A table of formation energy, volume per atom and lattice parameter c for crystals of space group R-3m that contain sulfur

Using TPSS in VASP, we calculated the formation energy, volume per atom and lattice parameter c of 8 crystals of space group R-3m that contain sulfur, and the results are listed below. The column for mean atomic mass is taken from the formula of each crystal, not from the calculations.

| crystal | mean atomic mass (u) | formation energy (eV/atom) | volume per atom (Å³) | c (Å) |
|---|---|---|---|---|
| Ni2SeS | 57.10 | −0.151 | 14.123 | 16.62 |
| Cd2SeS | 83.96 | −0.520 | 21.939 | 19.42 |
| CdPbS2 | 95.93 | −0.551 | 23.450 | 19.80 |
| KYS2 | 48.03 | −1.990 | 26.157 | 22.13 |
| KSbS2 | 56.24 | −0.717 | 26.512 | 22.31 |
| KBiS2 | 78.05 | −0.849 | 27.733 | 22.40 |
| RbIrS2 | 85.45 | −0.329 | 25.362 | 25.25 |
| CsIrS2 | 97.31 | −0.294 | 26.279 | 25.85 |

The table spans lattice parameter c values from 16.62 Å for Ni2SeS up to 25.85 Å for CsIrS2. A larger lattice parameter c mostly comes with a larger volume per atom in this table, though not in every case. Exceptions exist. For RbIrS2, the lattice parameter c is 25.25 Å and the volume per atom 25.362 Å³, for KSbS2 they are 22.31 Å and 26.512 Å³, so the lattice parameter c of RbIrS2 is larger while its volume per atom is smaller. A further exception is CsIrS2 compared with KBiS2. Its lattice parameter c is larger, 25.85 Å against 22.40 Å, but its volume per atom of 26.279 Å³ is smaller than the 27.733 Å³ of KBiS2.